**Selenium-doped crystals, distance to the site's neighbours and gap between filled and empty levels**

Below are the distance to the site's neighbours and gap between filled and empty levels of 11 selenium-doped crystals. All values were calculated with PBE+D3(BJ), using VASP 6.6.1.

| crystal | crystal structure | defect | mean distance to neighbours (Å) | gap between filled and empty levels (eV) |
|---|---|---|---|---|
| ZrHf2S6 | P-3m1 | Se-doped, cell of 36 atoms | 2.6627 | 0.70 |
| Mo2TeS3 | Cm | Se-doped, cell of 24 atoms | 2.5342 | 0.67 |
| WMoTe2S2 | P3m1 | Se-doped, cell of 24 atoms | 2.5453 | 0.43 |
| TiSnS4 | P-3m1 | Se-doped, cell of 24 atoms | 2.5850 | 0.30 |
| MoTeS | P-3m1 | Se-doped, cell of 24 atoms | 2.5345 | 0.09 |
| BiSb5Te6 | P3m1 | Se-doped, cell of 36 atoms | 2.8401 | 0.07 |
| ZrNCl | R-3m | Se-doped, cell of 24 atoms | 2.9987 | 0.00 |
| TiIN | Pmmn | Se-doped, cell of 24 atoms | 2.5289 | 0.00 |
| Ti2BrN2Cl | R3m | Se-doped, cell of 24 atoms | 2.8133 | 0.00 |
| Al3AsP2 | P3m1 | Se-doped, cell of 48 atoms | 2.5227 | 0.00 |
| Al2B2AsPN2 | P-6m2 | Se-doped, cell of 32 atoms | 1.9314 | 0.00 |

Se-doped WMoTe2S2 and Se-doped TiIN have nearly the same distance to the site's neighbours (2.5453 Å and 2.5289 Å) but clearly different values of gap between filled and empty levels (0.43 eV and 0.00 eV). The gap between filled and empty levels does not follow the distance to the site's neighbours in any evident way in this table. Averaged over the 5 crystals that contain sulfur, the gap between filled and empty levels is 0.44 eV. Averaged over the others, it is 0.01 eV.